The table lists the volume per atom and lattice parameter b of 9 crystals of space group Pm that contain boron, calculated with PBEsol in SIESTA 5.4.2. The mean atomic mass is not a calculated result but follows from the formula.

```
crystal     volume per atom (Å³)  b (Å)  mean atomic mass (u)
FeCoNi2B4                    7.7   3.00                  34.4
CoNi2RuB4                    8.3   3.05                  40.1
Al3BN4                       9.3   2.99                  18.5
Al2B2PN3                     9.7   2.82                  18.6
Al2B2P3N                    13.6   3.32                  22.8
AlIn5B2P8                   21.1   3.87                  54.4
Ga2B2Sb3As                  22.3   3.95                  75.2
AlGaIn5BP8                  22.4   3.97                  58.1
In5BSbAs4P                  26.4   4.16                  86.4
```

Where the mean atomic mass is higher, the lattice parameter b is mostly larger too. Compare FeCoNi2B4 with Al2B2P3N: the mean atomic mass is 34.4 u against 22.8 u, so higher for FeCoNi2B4, while the lattice parameter b of FeCoNi2B4 is smaller, 3.00 Å against 3.32 Å. Crystals that contain indium (3 in the table) average 4.00 Å in lattice parameter b, and the rest 3.19 Å. The lattice parameter b of In5BSbAs4P is the largest in the table, at 4.16 Å, and that of Al2B2PN3 the smallest, at 2.82 Å.